Calculations with SevenNet-l3i5 in SevenNet give the volume per atom, maximum zone-centre phonon frequency without LO shift and minimum optical phonon frequency shown here. The set holds 9 crystals of space group Fm-3m. The calculations do not give the mean atomic mass. It follows directly from the formula.

| crystal | volume per atom (Å³) | max. phonon at Γ, no LO shift (cm⁻¹) | min. optical phonon at Γ (cm⁻¹) | mean atomic mass (u) |
|---|---|---|---|---|
| Y2TiCoO6 | 11.14 | 741 | -320.3 | 38 |
| YNbCd2O6 | 14.74 | 845 | -269.0 | 50 |
| CaAsO3 | 11.97 | 660 | -222.3 | 33 |
| SrPb2TeO6 | 15.88 | 747 | -202.6 | 73 |
| La2TiMnS6 | 20.27 | 484 | -153.7 | 57 |
| Mg6FeNiO8 | 9.71 | 501 | -118.9 | 24 |
| Y6Al2C | 25.32 | 399 | -45.6 | 67 |
| HfCrF6 | 17.60 | 634 | -39.5 | 43 |
| K3Ba | 72.27 | 139 | 66.3 | 64 |

As a rule, a higher mean atomic mass goes with a larger volume per atom. Some crystals may not follow it. One exception is SrPb2TeO6 compared with La2TiMnS6. The mean atomic mass of SrPb2TeO6 is higher (73 u against 57 u). Its volume per atom, 15.88 Å³, is still smaller than the 20.27 Å³ of La2TiMnS6. Compare the two ends. K3Ba shows the largest volume per atom, 72.27 Å³. Mg6FeNiO8 shows the smallest volume per atom, 9.71 Å³. Of the crystals listed, 5 contain oxygen. On average their volume per atom is 12.69 Å³, against 33.87 Å³ for the rest. Look at the signs in this table. A negative frequency here stands for an imaginary one. Imaginary frequencies mean the structure is not stable in this form.